Calculations with HSE06@PBE, performed in GPAW 26.7.0, provide the band gaps of the 9 crystals that contain niobium tabulated below. The crystal structures had been relaxed with PBE+D3(BJ) beforehand. The column for mean atomic mass requires no calculation, since it is determined by the chemical formula.

```
crystal           band gap (eV)  mean atomic mass (u)
NbF5 (I4/m)                6.99                 31.32
NbBiC2 (R3m)               0.87                 81.48
Nb2BiSbCl16 (C2)           2.72                 54.19
Nb2O5 (Pbam)               4.48                 37.97
LuNbP2I2 (Pm)              1.83                 97.27
NbSbCl8 (P2)               2.58                 49.83
NbIBrO (C2)                1.56                 78.93
NaLiNb2Br12 (Pc)           2.82                 73.41
NbBiBr8 (C2/m)             1.44                 94.11
```

Among the entries, NbF5 has the largest band gap, at 6.99 eV, and NbBiC2 has the smallest band gap, at 0.87 eV. In general, the mean atomic mass is lower where the band gap is larger. Against this tendency, LuNbP2I2 has a larger band gap than NbBiC2 (1.83 eV and 0.87 eV) but a higher mean atomic mass (97.27 u and 81.48 u). NaLiNb2Br12 and NbSbCl8 also depart from the tendency. The band gap of NaLiNb2Br12 is larger (2.82 eV compared with 2.58 eV), but its mean atomic mass is higher, at 73.41 u against 49.83 u for NbSbCl8. For the rest of the table the mean band gap is 3.38 eV, whereas for the 3 crystals that contain bismuth it is 1.68 eV.

Calculations of this kind do not show whether all of these crystals can be made. Some of them exist only on paper.